Crystals that contain ruthenium: formation energy, density and mean nearest-neighbour distance

For 18 crystals that contain ruthenium, we calculated formation energy, density and mean nearest-neighbour distance with PET-MAD-S 1.6 in UPET. The results are in the table. Unlike the other columns, the mean atomic mass follows directly from the formula.

| crystal | structure | formation energy (eV/atom) | mean atomic mass (u) | density (g/cm³) | mean nearest-neighbour distance (Å) |
|---|---|---|---|---|---|
| IrRu | P-3m1 | -0.0299 | 147 | 17.5 | 2.6520 |
| PtRu2W | Heusler | 0.1674 | 145 | 16.5 | 2.6704 |
| TaRu2 | cubic Laves | -0.0752 | 128 | 13.9 | 2.6767 |
| RuSn2 | I4/mcm | -0.0875 | 113 | 9.6 | 2.7851 |
| Ru2Mo | cubic Laves | 0.3437 | 99 | 11.2 | 2.6468 |
| RuMo | R-3m | 0.1640 | 99 | 11.1 | 2.7326 |
| BaRu2As2 | I4/mmm | -0.8222 | 98 | 7.6 | 2.6301 |
| LaRu3Si2 | P6/mmm | -0.6741 | 83 | 8.3 | 2.5664 |
| Ti2Al2RhIrRu2 | I4mm | -0.9781 | 81 | 9.6 | 2.6099 |
| NbAlRu2 | P4/mmm | -0.6340 | 81 | 9.1 | 2.6690 |
| LaYRu6Si4 | P6/mmm | -0.6756 | 79 | 8.0 | 2.5477 |
| TaRuN2 | P-6 | -0.4424 | 78 | 11.7 | 2.0329 |
| GaRu2P | P2_1 | -0.4947 | 76 | 9.1 | 2.3187 |
| ScAl2Ru3 | P-3m1 | -0.6509 | 67 | 7.8 | 2.6184 |
| RuP | Pnma | -0.6280 | 66 | 8.1 | 2.3109 |
| ZnRuP2 | R3m | -0.1525 | 57 | 5.1 | 2.2618 |
| Nb3Ru2N5 | R-3m | -0.5577 | 55 | 8.9 | 2.1449 |
| Al6CuRu2 | C2/m | -0.5087 | 48 | 5.7 | 2.5604 |

The largest mean nearest-neighbour distance is found for RuSn2 (2.7851 Å), the smallest mean nearest-neighbour distance for TaRuN2 (2.0329 Å). In most cases, the crystal with the higher mean atomic mass also has the larger mean nearest-neighbour distance. TaRuN2 is an exception. Its mean atomic mass is higher than that of Al6CuRu2 (78 u against 48 u), but its mean nearest-neighbour distance is smaller (2.0329 Å against 2.5604 Å). The same holds for IrRu and RuMo. IrRu has a higher mean atomic mass than RuMo (147 u and 99 u). Its mean nearest-neighbour distance, however, is smaller (2.6520 Å and 2.7326 Å). LaYRu6Si4 and TaRuN2 match closely in mean atomic mass, at 79 u and 78 u. In mean nearest-neighbour distance they differ clearly, at 2.5477 Å and 2.0329 Å.